Maximum shift of a host atom, density of states near the Fermi level, defect formation energy and outward shift of the neighbours in a set of oxygen vacancies

The maximum shift of a host atom, density of states near the Fermi level, defect formation energy and outward shift of the neighbours tabulated here were calculated for 17 oxygen vacancies. The calculations used PBEsol and were run in the unnamed code.

| crystal | crystal structure | defect | max. shift of a host atom (Å) | DOS within 0.4 eV of the Fermi level (states/eV per atom) | defect formation energy (eV) | mean outward shift of neighbours (Å) |
|---|---|---|---|---|---|---|
| Ti2NbWO8 | Cm | O vacancy (site 8 of 8), cell of 35 atoms | 0.7 | 0.3 | 4.773 | −0.672 |
| V6O7F5 | Amm2 | O vacancy (site 1 of 3), cell of 35 atoms | 0.3 | 0.6 | 5.355 | −0.189 |
| IrWO5 | Amm2 | O vacancy (next to 2 Ir and 1 W), cell of 27 atoms | 0.2 | 0.3 | 2.458 | −0.173 |
| TiWO4 | Pnc2 | O vacancy (next to 1 Ti and 2 W), cell of 23 atoms | 0.3 | 0.5 | 5.217 | −0.115 |
| RuWO4 | P-42_1m | O vacancy (next to 1 Ru and 2 W), cell of 23 atoms | 0.3 | 0.3 | 4.685 | −0.104 |
| Ba2MoO4 | I4/mmm | O vacancy (next to 2 Mo), cell of 34 atoms | 0.1 | 0.5 | 5.884 | −0.019 |
| TiO | P-62m | O vacancy, cell of 35 atoms | 0.1 | 0.2 | −0.035 | −0.017 |
| Sc6In2O | Fm-3m | O vacancy, cell of 35 atoms | 0.0 | 1.0 | 6.369 | 0.013 |
| RuO2 | Pa-3 | O vacancy, cell of 23 atoms | 0.1 | 0.6 | 3.972 | 0.038 |
| LiTi2O4 | spinel | O vacancy, cell of 27 atoms | 0.1 | 0.4 | 6.068 | 0.043 |
| Hf2TiVO8 | P2/m | O vacancy (next to 2 Hf and 1 V), cell of 23 atoms | 0.2 | 0.3 | 5.557 | 0.076 |
| IrBiO4 | C2/c | O vacancy (2-fold site), cell of 35 atoms | 0.2 | 0.6 | 3.284 | 0.089 |
| LiMg6MnO8 | P4/mmm | O vacancy (next to 2 Li and 4 Mg), cell of 31 atoms | 0.1 | 0.1 | 5.952 | 0.122 |
| Ba2NbFeO6 | P4/mmm | O vacancy (next to 2 Nb), cell of 29 atoms | 0.3 | 0.3 | 5.288 | 0.143 |
| RuBi6O12 | R-3 | O vacancy (next to 2 Bi), cell of 37 atoms | 0.3 | 0.2 | 1.566 | 0.153 |
| NbV3O8 | Cmmm | O vacancy (site 3 of 3), cell of 23 atoms | 0.4 | 0.5 | 4.441 | 0.309 |
| VO2 | P4_2/mnm | O vacancy, cell of 23 atoms | 0.4 | 0.6 | 0.197 | 0.329 |

The outward shift of the neighbours ranges from −0.672 Å for the O vacancy in Ti2NbWO8 up to 0.329 Å for the O vacancy in VO2. There is no evident trend linking the defect formation energy to the outward shift of the neighbours across these entries.

Each defect is neutral, and the energies given correspond to exchange of atoms with the pure elements.